**Calculated formation energy, density of states near the Fermi level, mean nearest-neighbour distance and minimum optical phonon frequency of crystals of space group Pmmm**

Each row of the table is one of 7 crystals of space group Pmmm. The columns give formation energy, density of states near the Fermi level, mean nearest-neighbour distance and minimum optical phonon frequency, calculated with LDA and the program VASP.

| crystal | formation energy (eV/atom) | DOS within 0.2 eV of the Fermi level (states/eV per atom) | mean nearest-neighbour distance (Å) | min. optical phonon at Γ (cm⁻¹) |
|---|---|---|---|---|
| Ti4CN3 | -1.897 | 0.379 | 2.09 | 192 |
| ZrHfSi2 | -0.592 | 0.429 | 2.71 | 94 |
| TiVSi2 | -0.491 | 0.676 | 2.52 | 87 |
| TiNbSi2 | -0.515 | 0.579 | 2.57 | -74 |
| TaNbSi2 | -0.333 | 0.472 | 2.57 | -89 |
| Zn3SiTe | 0.234 | 0.303 | 2.47 | -98 |
| VWSi2 | -0.144 | 0.659 | 2.49 | -137 |

Look at the column for the minimum optical phonon frequency. Its largest entry, 192 cm⁻¹, is that of Ti4CN3. Its smallest entry, -137 cm⁻¹, is that of VWSi2. Next we compare the formation energy with the minimum optical phonon frequency. Crystals with a higher formation energy mostly have a lower minimum optical phonon frequency. An example against the trend is TiVSi2 compared with TiNbSi2. With -0.491 eV/atom against -0.515 eV/atom, TiVSi2 has the higher formation energy. Its minimum optical phonon frequency, however, is higher: 87 cm⁻¹ against -74 cm⁻¹. Look at the signs of the phonon frequencies in the table. A negative value marks an imaginary frequency. Such a frequency tells us that this form of the structure is not stable.